### Point defects in crystals that contain magnesium: defect formation energy and density of states near the Fermi level

We calculate the defect formation energy and density of states near the Fermi level of 15 point defects in crystals that contain magnesium with PBEsol in VASP and collect the values in the table below.

```
crystal      crystal structure                                                       defect  defect formation energy (eV)  DOS within 0.4 eV of the Fermi level (states/eV per atom)
Mg6ZnCrO8               P4/mmm          O vacancy (next to 2 Cr and 4 Mg), cell of 31 atoms                          5.64                                                      0.069
MgGeSbN                   P3m1                            Ge interstitial, cell of 37 atoms                          0.91                                                      0.143
MgPd5P                  P4/mmm           Mg-on-Pd antisite (12-fold site), cell of 28 atoms                         -0.26                                                      0.243
CaLi4MgSi2                 R3m                                 Mg vacancy, cell of 31 atoms                          0.22                                                      0.268
MgCu                      P4mm           Mg-on-Cu antisite (13-fold site), cell of 24 atoms                          0.30                                                      0.307
MgAg2                     Cmcm                          Ag-on-Mg antisite, cell of 36 atoms                          0.79                                                      0.322
MgZrInC                  P-6m2  Mg-on-In antisite (next to 6 In and 6 Zr), cell of 32 atoms                          1.00                                                      0.351
Li2Mg3As2Se             P4/mmm                   Mg vacancy (6-fold site), cell of 31 atoms                          2.62                                                      0.356
MgCuSi                   P-62m         Si vacancy (next to 6 Cu and 3 Mg), cell of 26 atoms                          0.44                                                      0.358
Mg4PbAs2P2              P4/mmm                            Pb interstitial, cell of 37 atoms                          1.94                                                      0.409
Mg10InAs                  Amm2            As-on-Mg antisite (site 3 of 7), cell of 36 atoms                         -0.65                                                      0.411
Li11Mg                   P-6m2            Mg-on-Li antisite (site 1 of 6), cell of 48 atoms                         -0.09                                                      0.444
Mg                         fcc                             N interstitial, cell of 28 atoms                         -1.37                                                      0.463
SrCa3Mg8                  P3m1        Ca vacancy (next to 4 Ca and 12 Mg), cell of 35 atoms                          1.75                                                      0.698
MgHf                      R-3m                                 Hf vacancy, cell of 31 atoms                          2.09                                                      0.804
```

Of all entries, the O vacancy in Mg6ZnCrO8 reaches the highest defect formation energy (5.64 eV), while the N interstitial in Mg stays at the lowest (-1.37 eV). The defect formation energy and the density of states near the Fermi level show no clear relation in this table. The defects are neutral, and their energies refer to atoms exchanged with the pure elements.